Listed here are volume per atom, density and maximum zone-centre phonon frequency without LO shift for 11 crystals of space group Pmm2 that contain tin. The values were obtained from calculations with GFN1-xTB in tblite 0.8.0. Unlike the other columns, the mean atomic mass follows from the formula alone.

```
crystal     volume per atom (Å³)  mean atomic mass (u)  density (g/cm³)  max. phonon at Γ, no LO shift (cm⁻¹)
Si2GeSn                    24.67                    62             4.17                                 457.6
Si2Ge3Sn3                  26.78                    79             4.89                                 362.7
Si3Sn4Pb                   29.63                    96             5.37                                 401.2
Ge7Sn                      25.17                    78             5.17                                 237.8
Si4Ge3Sn                   23.97                    56             3.89                                 354.3
Si7Sn                      22.95                    39             2.85                                 464.9
SiGeSn2                    27.63                    85             5.08                                 345.1
Si5Ge2SnC4                 14.74                    38             4.25                                 703.1
Si5Ge2Sn5                  26.46                    73             4.60                                 462.8
Si3Ge4Sn                   24.10                    62             4.25                                 342.7
Si3GeSnC3                  13.76                    39             4.70                                 767.5
```

In general, the volume per atom is larger where the mean atomic mass is higher. Not all crystals follow this pattern. For Ge7Sn, the mean atomic mass is 78 u and thus higher than the 73 u of Si5Ge2Sn5, while the volume per atom of Ge7Sn (25.17 Å³) is smaller than that of Si5Ge2Sn5 (26.46 Å³). The largest volume per atom in the table is found for Si3Sn4Pb (29.63 Å³), the smallest for Si3GeSnC3 (13.76 Å³).